### Calculated bulk moduli for crystals of space group Cmcm

For 10 crystals of space group Cmcm we have calculated the bulk moduli with PBEsol, using the unnamed plane-wave code, and the results are collected in the following table. Unlike the other columns, the mean atomic mass is not calculated but simply read off from the formula.

```
crystal  bulk modulus (GPa)  mean atomic mass (u)
PbS                      37                119.63
WB                      360                 97.33
YGa                      73                 79.31
YGe3                     83                 76.70
SnS                      41                 75.38
WAlB                    238                 73.88
Ga                       52                 69.72
WO3                     162                 57.96
Ca3SnH2                  38                 40.16
ScAl                     76                 35.97
```

The bulk modulus ranges from 37 GPa for PbS up to 360 GPa for WB. Comparing the bulk modulus with the mean atomic mass, we find no clear pattern connecting the two for these crystals. If we separate out the 3 crystals that contain tungsten, their mean bulk modulus comes to 253 GPa, compared with 57 GPa for the others.